Below are the net spin moment per atom and density of states near the Fermi level of 8 crystals of space group C2/m. They were calculated, not measured. The method was LDA, and the program was GPAW 26.7.0. Structures were not relaxed in this step. They had been relaxed beforehand with PBE+D3(BJ).

```json
[
  {"crystal": "VPt2S6", "net moment per atom (μB)": 0.12, "DOS within 0.2 eV of the Fermi level (states/eV per atom)": 0.458},
  {"crystal": "Hf2VS6", "net moment per atom (μB)": 0.10, "DOS within 0.2 eV of the Fermi level (states/eV per atom)": 0.499},
  {"crystal": "VSnS4", "net moment per atom (μB)": 0.07, "DOS within 0.2 eV of the Fermi level (states/eV per atom)": 0.513},
  {"crystal": "Hf2VSe6", "net moment per atom (μB)": 0.12, "DOS within 0.2 eV of the Fermi level (states/eV per atom)": 0.554},
  {"crystal": "Hf2MoS6", "net moment per atom (μB)": 0.00, "DOS within 0.2 eV of the Fermi level (states/eV per atom)": 0.566},
  {"crystal": "VSnSe2S2", "net moment per atom (μB)": 0.06, "DOS within 0.2 eV of the Fermi level (states/eV per atom)": 0.592},
  {"crystal": "VSnSe4", "net moment per atom (μB)": 0.06, "DOS within 0.2 eV of the Fermi level (states/eV per atom)": 0.606},
  {"crystal": "VPt2Te6", "net moment per atom (μB)": 0.21, "DOS within 0.2 eV of the Fermi level (states/eV per atom)": 0.622}
]
```

Sorting the crystals by density of states near the Fermi level does not put them in any clear order of net spin moment per atom. Taken together, the 5 crystals that contain sulfur average 0.07 μB in net spin moment per atom. The remaining crystals average 0.13 μB.